Calculated gap between filled and empty levels and maximum atomic spin moment of point defects in crystals that contain germanium

We start with a table of 13 point defects in crystals that contain germanium. Its columns show the gap between filled and empty levels and maximum atomic spin moment, each calculated with VASP at the HSE06 level. A separate method, PBEsol, was used to relax the crystal structures before these calculations were run.

```
crystal,crystal structure,defect,gap between filled and empty levels (eV),max. spin moment of an atom (μB)
CrGeTe3,–,"Ga-doped, sheet, cell of 30 atoms",0.98,3.29
MgGeO3,Cm,25% Cu,2.00,0.75
Ge2SiN4,P2_1/m,"Ge vacancy (site 2 of 2), cell of 27 atoms",0.96,0.61
GeSn3O8,Immm,"Sn vacancy (site 2 of 2), cell of 23 atoms",0.25,0.56
Sc2Ge2O7,C2/m,"Ga-doped, cell of 33 atoms",0.09,0.40
SiGeO4,C222_1,"Ag-doped, cell of 24 atoms",0.71,0.31
ZnGeO3,R3c,"Zn-on-Ge antisite, cell of 40 atoms",0.28,0.19
PtGeSe2S2,–,"Sb-doped, sheet, cell of 36 atoms",0.47,0.14
GeBiSbSe4,–,"Mg-doped, sheet, cell of 28 atoms",0.00,0.13
Si3Ge3N8,R3,"N vacancy (next to 3 Ge), cell of 27 atoms",0.00,0.13
GeAsSe,–,"As-on-Ge antisite (site 1 of 2), sheet, cell of 24 atoms",0.58,0.12
GeSnS4,–,"25% Al, sheet",0.26,0.07
Ge,P6_3/mmc,"Ge vacancy, cell of 35 atoms",0.00,0.00
```

As a rule, crystals with a larger maximum atomic spin moment also have a larger gap between filled and empty levels, though there are exceptions. Not every pair follows this. The gap between filled and empty levels of Ga-doped Sc2Ge2O7 (0.09 eV) is smaller than that of the As-on-Ge antisite in GeAsSe (0.58 eV), even though Ga-doped Sc2Ge2O7 has a larger maximum atomic spin moment, 0.40 μB against 0.12 μB.